# Point defects in crystals that contain zinc compared by gap between filled and empty levels, change in volume per atom and distance to the site's neighbours

None of the values in this table are measured. The gap between filled and empty levels, change in volume per atom and distance to the site's neighbours of these 13 point defects in crystals that contain zinc come from HSE06 calculations carried out in the unnamed code.

| crystal | crystal structure | defect | gap between filled and empty levels (eV) | change in volume (%) | mean distance to neighbours (Å) |
|---|---|---|---|---|---|
| ZnAl2O4 | spinel | 12.5% Se | 3.74 | 1.86 | 2.142 |
| ZnS | P6_3mc | Cd-doped, cell of 48 atoms | 3.22 | 1.06 | 2.494 |
| Zn2PN3 | Cmc2_1 | 25% Hg | 2.69 | 6.23 | 2.282 |
| ZnSe | zinc blende | Cd-doped, cell of 54 atoms | 2.34 | 0.87 | 2.612 |
| ZnCu2GeS4 | I-42m | Si-doped, cell of 40 atoms | 1.83 | -0.63 | 2.150 |
| KZn2BBr2O3 | R32 | As-doped, cell of 36 atoms | 1.82 | 0.54 | 2.031 |
| ZnSnO3 | R-3 | Ge-doped, cell of 40 atoms | 1.79 | 2.15 | 2.278 |
| InGaZnO4 | R3m | Sb-doped, cell of 28 atoms | 1.66 | 1.93 | 2.277 |
| ZnTe | zinc blende | Si-doped, cell of 32 atoms | 1.20 | 1.58 | 2.832 |
| ZnCuAgSnSe4 | I-4 | Hf-doped, cell of 32 atoms | 1.17 | -0.11 | 2.533 |
| Zn5Be2Se3S4 | R3m | Sb-doped, cell of 42 atoms | 0.00 | 1.06 | 2.488 |
| ZnCu2GeSe4 | I-42m | Sb-doped, cell of 32 atoms | 0.00 | 1.33 | 2.568 |
| Sr2ZnBiP | P2_1/m | Sn-doped, cell of 30 atoms | 0.00 | -0.17 | 2.662 |

For this set of crystals, gap between filled and empty levels and change in volume per atom appear to be unrelated.